The table lists the maximum shift of a host atom, outward shift of the neighbours and defect formation energy of 8 point defects in crystals that contain zirconium, calculated with PET-OMat-S+D3(BJ) in UPET.

| crystal | crystal structure | defect | max. shift of a host atom (Å) | mean outward shift of neighbours (Å) | defect formation energy (eV) |
|---|---|---|---|---|---|
| Ba2ZrTiO6 | Fm-3m | Ba vacancy, cell of 39 atoms | 0.1 | 0.063 | 8.6 |
| ZrHfSe3S | P3m1 | Hf vacancy, cell of 23 atoms | 0.1 | -0.051 | 7.1 |
| ZrHfS4 | P-3m1 | S vacancy (site 4 of 4), cell of 35 atoms | 0.3 | 0.237 | 3.7 |
| ZrHfSnSe6 | P3m1 | Se vacancy (site 5 of 6), cell of 35 atoms | 0.1 | 0.077 | 3.5 |
| ZrHf3Se3S5 | Pm | Se vacancy (site 3 of 3), cell of 35 atoms | 0.3 | 0.296 | 2.9 |
| Zr2SeS3 | P-3m1 | Se vacancy, cell of 35 atoms | 0.3 | 0.312 | 2.7 |
| ZrHfO4 | I4_1/a | Zr-on-Hf antisite, cell of 24 atoms | 0.0 | 0.014 | 0.3 |
| ZrZnO3 | R3c | Zr-on-Zn antisite, cell of 40 atoms | 0.1 | 0.016 | -2.0 |

A larger maximum shift of a host atom is mostly accompanied by a larger outward shift of the neighbours. Compared with the Zr-on-Hf antisite in ZrHfO4, the Hf vacancy in ZrHfSe3S has a larger maximum shift of a host atom (0.1 Å against 0.0 Å), while its outward shift of the neighbours is smaller (-0.051 Å against 0.014 Å). Crystals that contain sulfur (4 in total) show a mean outward shift of the neighbours of 0.198 Å, compared with 0.043 Å for the others. Only neutral defects are considered. Atoms added or removed are taken from or returned to the pure elements.